Here we report the density, volume per atom and density of states near the Fermi level for 8 crystals of four elements, all calculated with PBEsol using VASP.

```
crystal             density (g/cm³)  volume per atom (Å³)  DOS within 0.2 eV of the Fermi level (states/eV per atom)
Cs2DyCuCl6 (Fm-3m)              4.3                  27.0                                                      0.773
CsLaSn2S6 (P4/mmm)              4.7                  24.8                                                      0.173
InAg2IN2 (I-4m2)                7.8                  17.2                                                      0.320
AlTlPN (R3m)                    6.7                  17.1                                                      0.376
CoNi2Pt2Si4 (P3m1)              9.1                  13.7                                                      0.480
SrLaFe2O6 (R32)                 6.5                  11.0                                                      0.348
VW3CN3 (Cm)                    12.4                  10.9                                                      0.422
Ta2WMoN4 (P3m1)                14.1                  10.3                                                      0.299
```

Crystals with a higher density mostly have a smaller volume per atom. The tendency does not hold for InAg2IN2 and SrLaFe2O6. Although InAg2IN2 has a higher density (7.8 g/cm³, against 6.5 g/cm³ for SrLaFe2O6), its volume per atom of 17.2 Å³ is larger than the 11.0 Å³ of SrLaFe2O6. Although InAg2IN2 has the larger volume per atom, it is denser than SrLaFe2O6, because its atoms are heavier on average: 80.9 u against 43.4 u.